Calculation setup: PBEsol, code VASP 6.6.1. The table gives surface energy, band gap, mean nearest-neighbour distance and ionisation energy for 12 films with (001) faces that contain oxygen.

```
crystal       crystal structure    film  surface energy (J/m²)  band gap (eV)  mean nearest-neighbour distance (Å)  ionisation energy (eV)
BaGeO3(001)          P2_12_12_1  19.3 Å                  0.379          3.426                               1.9237                   5.310
SrCuO2(001)                Cmcm   7.8 Å                  0.864          0.583                               2.0182                   3.965
LaTaO4(001)                C2/m  14.2 Å                  0.895          3.468                               2.0044                   6.185
TiGeO4(001)             P-42_1m   5.9 Å                  1.080          2.850                               1.7909                   7.947
ZnWO4(001)                 P2/c   9.9 Å                  1.083          2.867                               1.8453                   7.805
Mg2ZnO3(001)               C2/m   5.7 Å                  1.406          1.997                               1.9840                   5.803
ZrO2(001)                P2_1/c  10.4 Å                  1.515          3.527                               2.0186                   7.055
Ti2GeO6(001)                 C2   5.9 Å                  1.564          3.376                               1.7014                   6.958
SnO2(001)                  Pbcn  10.5 Å                  1.568          0.596                               2.0250                   7.335
Ta2O5(001)                 C2/c   8.0 Å                  1.632          2.930                               1.8475                   8.354
TiO2(001)                rutile   7.4 Å                  1.781          1.540                               1.8659                   5.698
MgTa2O6(001)           P4_2/mnm  18.4 Å                  2.249          2.642                               1.9401                   7.483
```

Of all entries, ZrO2(001) has the largest band gap, at 3.527 eV. SrCuO2(001) has the smallest, at 0.583 eV. I see no consistent connection between surface energy and band gap in these data. Mean band gap: 3.217 eV for the 3 crystals that contain germanium, 2.239 eV for the remaining ones. Ti2GeO6(001) and SnO2(001) have nearly the same surface energy (1.564 J/m² and 1.568 J/m²) but clearly different band gap (3.376 eV and 0.596 eV).